Table: density and volume per atom for crystals that contain antimony

In this table you will find 11 crystals that contain antimony. I computed their density and volume per atom with r2SCAN+rVV10, running the unnamed code.

| crystal | structure | density (g/cm³) | volume per atom (Å³) |
|---|---|---|---|
| PdSb2N4 | I4/mmm | 6.2 | 15.63 |
| Hg2SbP3 | P-3m1 | 8.4 | 20.38 |
| Be2Sb3P | Cm | 5.5 | 20.98 |
| Lu3SbAs4 | Pm-3m | 8.4 | 23.25 |
| BeGeSb2 | Pmn2_1 | 5.4 | 25.11 |
| ZrSi2Sb4 | I422 | 5.9 | 25.52 |
| Cd2Sb3As | R-3m | 7.0 | 26.18 |
| KSi2Sb3 | P-3m1 | 4.8 | 26.65 |
| BaPtSb | P-6m2 | 8.6 | 29.31 |
| AuSbCl4 | P4/mmm | 4.3 | 29.39 |
| Ge2Sb2Te5 | P-3m1 | 6.3 | 30.22 |

A plot of density against volume per atom for these crystals would show no clear trend. The density follows from two numbers, the mean atomic mass in u and the volume per atom in Å³. Their ratio times 1.6605 is the density in g/cm³. The density ranges from 4.3 g/cm³ for AuSbCl4 up to 8.6 g/cm³ for BaPtSb. A near match in volume per atom, 29.31 Å³ for BaPtSb and 29.39 Å³ for AuSbCl4, does not carry over to the density, which is 8.6 g/cm³ and 4.3 g/cm³.